The table lists density of states near the Fermi level, maximum atomic spin moment and degree of spin polarisation near the Fermi level for 13 crystals that contain chromium, calculated with LDA in SIESTA. Before the calculations, each structure was relaxed with PBE. Unlike the other columns, the mean atomic mass comes from the formula alone.

```
crystal,structure,DOS within 0.2 eV of the Fermi level (states/eV per atom),max. spin moment of an atom (μB),degree of spin polarisation (%),mean atomic mass (u)
Ti4CrN5,R-3m,0.5,2.0,3.39,31.3
Ti2CrN3,Immm,0.4,2.0,17.04,31.6
CrFeAs,P-62m,1.2,2.4,32.26,60.9
Nb2CrN3,Immm,0.6,2.4,40.45,46.6
TaCrS2O2,Cmmm,0.4,2.6,54.44,54.8
ZrHfCrN3,P3m1,0.3,2.0,0.97,60.6
TaCrN2,P3m1,0.5,1.5,8.54,65.2
Y2MnCrO6,P-6m2,0.3,3.6,95.89,38.1
Li3Zn3Cr2,P4mm,0.5,3.8,18.09,40.1
Ti2CrN3,I4/mmm,0.4,2.1,7.04,31.6
HfTiCrN3,P3m1,0.4,2.1,9.40,53.4
V2CrN3,Immm,0.8,1.8,10.43,32.7
HfCr2N3,I4/mmm,0.5,2.6,40.84,54.1
```

A larger maximum atomic spin moment generally goes with a higher degree of spin polarisation near the Fermi level in this set. The trend does not hold for ZrHfCrN3 and TaCrN2. With 2.0 μB against 1.5 μB, the maximum atomic spin moment of ZrHfCrN3 is larger, while its degree of spin polarisation near the Fermi level, 0.97 % against 8.54 %, is lower. Of the crystals listed, 9 contain nitrogen. Their mean degree of spin polarisation near the Fermi level is 15.34 %, compared with 50.17 % for the others. The degree of spin polarisation near the Fermi level ranges from 0.97 % for ZrHfCrN3 to 95.89 % for Y2MnCrO6.